Computed shear modulus, density and volume per atom of selected crystals that contain titanium

The table below lists the shear modulus, density and volume per atom of 13 crystals that contain titanium. All values were calculated with SevenNet-l3i5+D3(BJ) in SevenNet 0.13.0.

\begin{tabular}{lrrrr}
\hline
crystal & structure & shear modulus (GPa) & density (g/cm³) & volume per atom (Å³) \\
\hline
HfTiZn2O6 & R3 & 70.0 & 6.861 & 10.967 \\
ZrHfTiSnO8 & P2 & 40.7 & 5.761 & 13.553 \\
TiSnPb2O6 & P4/mmm & 85.2 & 8.627 & 13.030 \\
HfTiSe4 & Pc & 28.4 & 7.140 & 21.018 \\
Mg4Ti2SiGeO12 & R3 & 88.1 & 4.099 & 9.836 \\
TiSiS4 & P-4m2 & 14.9 & 2.579 & 21.912 \\
Ca2TiMnO6 & P4/mmm & 93.5 & 4.171 & 11.107 \\
Ba2Zr2Ti3O12 & R-3 & 59.0 & 5.397 & 12.837 \\
Sr2TiMnO6 & P4/mmm & 91.3 & 5.336 & 11.641 \\
TiSnSe4 & P3m1 & 14.3 & 5.661 & 23.585 \\
Ba2TiPbO6 & Fm-3m & 79.5 & 7.186 & 14.459 \\
Mg2HfTiO6 & R3 & 77.0 & 5.676 & 10.853 \\
TiGe2O6 & C2 & 15.8 & 3.522 & 15.147 \\
\hline
\end{tabular}

The shear modulus ranges from 14.3 GPa for TiSnSe4 to 93.5 GPa for Ca2TiMnO6. Looking down the table, one sees that the shear modulus mostly runs opposite to the volume per atom: crystals with a larger volume per atom usually have a lower shear modulus.

A comparison of TiSnPb2O6 with HfTiZn2O6 runs against this tendency: TiSnPb2O6 has a larger volume per atom (13.030 Å³ against 10.967 Å³), and yet its shear modulus, 85.2 GPa, is higher than the 70.0 GPa of HfTiZn2O6. The mean shear modulus is 70.0 GPa for the 10 crystals that contain oxygen and 19.2 GPa for all other entries.